Calculations with r2SCAN in the unnamed code were carried out for 7 films with (11-20) faces, and the resulting density of states near the Fermi level, work function and mean nearest-neighbour distance are tabulated below.

| crystal | crystal structure | film | DOS within 0.2 eV of the Fermi level (states/eV per atom) | work function (eV) | mean nearest-neighbour distance (Å) |
|---|---|---|---|---|---|
| YNbN2(11-20) | P6_3/mmc | 4.7 Å | 0.4 | 3.1 | 2.0488 |
| TaNbC(11-20) | P3m1 | 6.2 Å | 0.8 | 3.4 | 2.1081 |
| HfVN2(11-20) | P-6m2 | 4.4 Å | 0.8 | 3.7 | 1.9315 |
| HfP(11-20) | P6_3/mmc | 9.1 Å | 0.5 | 3.9 | 2.5135 |
| RuMo(11-20) | WC type | 4.1 Å | 1.1 | 4.0 | 2.5160 |
| Bi(11-20) | – | 14 Å, Bi at the surface | 0.2 | 4.1 | 3.0212 |
| NbN(11-20) | WC type | 7.4 Å | 0.5 | 4.1 | 2.1437 |

No clear relation between the mean nearest-neighbour distance and the density of states near the Fermi level can be seen in this table. At one end of the range lies RuMo(11-20), whose density of states near the Fermi level of 1.1 states/eV per atom is the highest in the table. At the other end lies Bi(11-20), with 0.2 states/eV per atom.